Crystals of space group P6_3/mmc that contain sulfur: density and volume per atom

Calculations with r2SCAN in GPAW give the density and volume per atom of the 9 crystals of space group P6_3/mmc that contain sulfur listed in the table below. The mean atomic mass needs no calculation of this kind, since the formula determines it.

| crystal | mean atomic mass (u) | density (g/cm³) | volume per atom (Å³) |
|---|---|---|---|
| LiS | 19.5 | 2.0 | 16.5 |
| NaLiS | 20.7 | 1.9 | 17.7 |
| MgS2 | 29.5 | 2.4 | 20.5 |
| AlTlS2 | 73.9 | 5.9 | 20.8 |
| NbSnS2 | 68.9 | 5.5 | 21.0 |
| TaPbS2 | 113.1 | 8.6 | 21.8 |
| KLiS | 26.0 | 1.9 | 22.7 |
| RbLiS | 41.5 | 2.7 | 25.2 |
| CsLiS | 57.3 | 3.4 | 27.9 |

The 5 crystals that contain lithium have a mean density of 2.4 g/cm³, the others one of 5.6 g/cm³. As a broad tendency, the crystals with the higher density are also those with the higher mean atomic mass, but the tendency admits exceptions. Compare LiS with KLiS. The density is 2.0 g/cm³ for LiS and 1.9 g/cm³ for KLiS, so that of LiS is higher. Even so, the mean atomic mass of LiS, 19.5 u, is lower than that of KLiS, 26.0 u.